**Computed values for crystals of space group P3m1 that contain germanium: minimum direct gaps**

For 7 crystals of space group P3m1 that contain germanium I ran r2SCAN calculations in VASP. The table shows the resulting minimum direct gaps. For the structures I used PBEsol relaxations done in advance, with a different method from the one used here. The mean atomic mass isn't a calculated result. It follows directly from the formula.

| crystal | mean atomic mass (u) | minimum direct gap (eV) |
|---|---|---|
| Si2Ge3Sn | 65.5 | 0.2 |
| Si3Ge2Sn | 58.0 | 0.3 |
| SiGe7 | 67.1 | 0.4 |
| Si7Ge | 33.7 | 1.2 |
| ZrHfGeO6 | 48.7 | 2.8 |
| SiGe2SnO8 | 35.0 | 3.5 |
| Mg4SiGeO8 | 23.3 | 4.7 |

The mean atomic mass and the minimum direct gap run against each other fairly well: a higher mean atomic mass mostly means a smaller minimum direct gap, with some exceptions. One case that doesn't fit is SiGe7 compared with Si2Ge3Sn. The mean atomic mass of SiGe7 is 67.1 u and that of Si2Ge3Sn is 65.5 u, but the minimum direct gap of SiGe7 (0.4 eV) is larger than the 0.2 eV of Si2Ge3Sn.